In this example, GPAW and PBEsol were used to calculate the electron affinity, band gap, ionisation energy and surface energy for 7 films that contain oxygen, and the results are collected in the table below.

| crystal | crystal structure | film | electron affinity (eV) | band gap (eV) | ionisation energy (eV) | surface energy (J/m²) |
|---|---|---|---|---|---|---|
| Na2O(111) | antifluorite | 16.0 Å | 1.408 | 1.695 | 3.103 | 0.4 |
| MgZnO2(100) | Pmn2_1 | 9.8 Å | 3.667 | 2.097 | 5.764 | 1.2 |
| Y2O3(11-20) | P-3m1 | 5.5 Å | 1.636 | 2.209 | 3.845 | 1.6 |
| Zn2GeSn2O8(100) | C2/m | 5.2 Å | 4.908 | 2.276 | 7.184 | 0.3 |
| MgGeO3(0001) | R-3 | 9.2 Å | 2.007 | 3.846 | 5.853 | 1.0 |
| ScTaO4(110) | I4_1md | 4.8 Å | 3.669 | 4.299 | 7.968 | 1.1 |
| MgSiO3(100) | C2/m | 12.3 Å | 3.180 | 4.568 | 7.748 | 0.2 |

Looking down the column, Zn2GeSn2O8(100) has the largest electron affinity in the table (4.908 eV), while Na2O(111) has the smallest (1.408 eV). One trend stands out: when the ionisation energy is higher, the electron affinity is in most cases larger too.

Not every pair follows it. Compare MgGeO3(0001) and MgZnO2(100): the ionisation energy of MgGeO3(0001) is 5.853 eV, that of MgZnO2(100) is 5.764 eV, but for the electron affinity we find 2.007 eV for MgGeO3(0001) and 3.667 eV for MgZnO2(100), so the electron affinity of MgGeO3(0001) is smaller. Two crystals, MgZnO2(100) and MgGeO3(0001), have nearly equal ionisation energy (5.764 eV, 5.853 eV). Their electron affinity, on the other hand, is clearly different: 3.667 eV compared with 2.007 eV.